## Computed mean nearest-neighbour distance and minimum direct gap for crystals that contain palladium

Calculations with PBE in SIESTA have now been completed for 6 crystals that contain palladium, and the table presents the resulting mean nearest-neighbour distance and minimum direct gap. It should be stated that the mean atomic mass follows from the formula alone and is not a calculated quantity.

```
crystal       structure  mean atomic mass (u)  mean nearest-neighbour distance (Å)  minimum direct gap (eV)
Li2PdH4          I4/mmm                 17.76                                 1.82                     2.04
ZnPdO2             Pmna                 50.95                                 2.04                     1.16
Cs2PdI2F4          C2/m                 78.00                                 2.42                     0.53
Tl2PdCl4         P4/mmm                 93.85                                 2.61                     1.42
Rb2PdCl4         P4/mmm                 59.88                                 2.63                     1.59
ZrPdSn     half-Heusler                105.45                                 2.77                     0.99
```

At the upper end of the range, ZrPdSn reaches a mean nearest-neighbour distance of 2.77 Å. At the lower end stands Li2PdH4, with 1.82 Å. A larger mean nearest-neighbour distance is, for the most part, accompanied by a higher mean atomic mass. Rb2PdCl4 and Cs2PdI2F4 form an exception: the larger mean nearest-neighbour distance belongs to Rb2PdCl4 (2.63 Å, compared with 2.42 Å), whereas its mean atomic mass (59.88 u) is lower than that of Cs2PdI2F4 (78.00 u).